### Calculated formation energy, minimum direct gap and effective hole mass for crystals of three elements

The unnamed code was used with r2SCAN to calculate formation energy, minimum direct gap and effective hole mass. The calculations cover 6 crystals of three elements. The table below gives the results.

\begin{tabular}{lrrr}
\hline
crystal & formation energy (eV/atom) & minimum direct gap (eV) & hole mass (mₑ) \\
\hline
TlCu7O4 (C2/m) & -0.503 & 0.77 & 0.48 \\
Sc4GaN5 (Immm) & -1.758 & 1.23 & 0.43 \\
La4N3F3 (P2/m) & -2.618 & 1.50 & 1.56 \\
MgGeN2 (I-42d) & -0.707 & 3.19 & 0.59 \\
PaYO4 (I4\_1/amd) & -4.027 & 3.39 & 1.12 \\
Zr2HfO6 (P-3m1) & -3.701 & 4.22 & 0.71 \\
\hline
\end{tabular}

Of all crystals in the table, TlCu7O4 has the highest formation energy, with −0.503 eV/atom. PaYO4 has the lowest, with −4.027 eV/atom. As a rule, the formation energy is lower in crystals whose minimum direct gap is larger. MgGeN2 and Sc4GaN5 are an example of an exception. Although the minimum direct gap of MgGeN2 is larger, at 3.19 eV against 1.23 eV, its formation energy is higher, at −0.707 eV/atom against −1.758 eV/atom.